Calculated values (MACE-MPA-0+D3(BJ), MACE) of the change in volume per atom and distance to the site's neighbours are listed for 8 point defects in crystals that contain zinc.

| crystal | crystal structure | defect | change in volume (%) | mean distance to neighbours (Å) |
|---|---|---|---|---|
| Zn2CdHgSe2S2 | Pm | Li-doped, cell of 32 atoms | -1.632 | 2.408 |
| Zn3CdS4 | P-43m | Sb-doped, cell of 32 atoms | 1.206 | 2.662 |
| Cu2ZnSnSe4 | I-42m | Mn-doped, cell of 32 atoms | 1.140 | 2.495 |
| Zn2CdSe3 | P3m1 | 25% Al | 1.412 | 2.490 |
| ZnSiO3 | R32 | Fe-doped, cell of 40 atoms | 2.116 | 2.003 |
| Mg3Zn2O5 | R-3m | Ga-doped, cell of 40 atoms | 1.044 | 2.058 |
| Cu2ZnSnS4 | I-4 | Sc-doped, cell of 32 atoms | -0.230 | 2.436 |
| ZnS | Cmc2_1 | 12.5% As, −1% biaxial strain in the (10-10) plane | 1.051 | 2.363 |

- There is no clear relation between the change in volume per atom and the distance to the site's neighbours of these crystals.
- Range of the change in volume per atom: from -1.632 % for Li-doped Zn2CdHgSe2S2 to 2.116 % for Fe-doped ZnSiO3.
- Of the crystals, 4 contain sulfur. Their mean change in volume per atom is 0.099 %, against 1.428 % for the others.